## Density of states near the Fermi level and Fermi velocity calculated for crystals that contain rhodium

We consider 9 crystals that contain rhodium. Their density of states near the Fermi level and Fermi velocity were calculated at the PW91 level with SIESTA and are listed in the table. All structures used here were relaxed beforehand with PBEsol. Unlike the other columns, the mean atomic mass is fixed by the formula and was not calculated.

```json
[
  {"crystal": "Ag2RhRu", "structure": "P4/mmm", "mean atomic mass (u)": 104.93, "DOS within 0.2 eV of the Fermi level (states/eV per atom)": 1.65, "mean Fermi velocity (×10⁵ m/s)": 2.5},
  {"crystal": "CoRh", "structure": "R-3m", "mean atomic mass (u)": 80.92, "DOS within 0.2 eV of the Fermi level (states/eV per atom)": 1.46, "mean Fermi velocity (×10⁵ m/s)": 3.6},
  {"crystal": "Co2RhRu", "structure": "P4/mmm", "mean atomic mass (u)": 80.46, "DOS within 0.2 eV of the Fermi level (states/eV per atom)": 1.34, "mean Fermi velocity (×10⁵ m/s)": 3.6},
  {"crystal": "Ti2RhRu", "structure": "P4/mmm", "mean atomic mass (u)": 74.93, "DOS within 0.2 eV of the Fermi level (states/eV per atom)": 0.78, "mean Fermi velocity (×10⁵ m/s)": 3.9},
  {"crystal": "Fe2CoRh", "structure": "P4/mmm", "mean atomic mass (u)": 68.38, "DOS within 0.2 eV of the Fermi level (states/eV per atom)": 0.76, "mean Fermi velocity (×10⁵ m/s)": 3.0},
  {"crystal": "MnRh", "structure": "CsCl type", "mean atomic mass (u)": 78.92, "DOS within 0.2 eV of the Fermi level (states/eV per atom)": 0.76, "mean Fermi velocity (×10⁵ m/s)": 4.1},
  {"crystal": "MnRh2Ge", "structure": "Heusler", "mean atomic mass (u)": 83.35, "DOS within 0.2 eV of the Fermi level (states/eV per atom)": 0.48, "mean Fermi velocity (×10⁵ m/s)": 4.0},
  {"crystal": "Al2RhRu", "structure": "P4/mmm", "mean atomic mass (u)": 64.49, "DOS within 0.2 eV of the Fermi level (states/eV per atom)": 0.38, "mean Fermi velocity (×10⁵ m/s)": 6.1},
  {"crystal": "Ga2RhRu", "structure": "P4/mmm", "mean atomic mass (u)": 85.86, "DOS within 0.2 eV of the Fermi level (states/eV per atom)": 0.34, "mean Fermi velocity (×10⁵ m/s)": 6.3}
]
```

As a rule, though not without exceptions, the crystals with the higher densities of states near the Fermi level show the lower Fermi velocities. CoRh runs against this trend. Its density of states near the Fermi level is higher than that of Fe2CoRh (1.46 states/eV per atom against 0.76 states/eV per atom), yet its Fermi velocity is higher (3.6 ×10⁵ m/s against 3.0 ×10⁵ m/s). The highest Fermi velocity in the table belongs to Ga2RhRu (6.3 ×10⁵ m/s), and the lowest to Ag2RhRu (2.5 ×10⁵ m/s).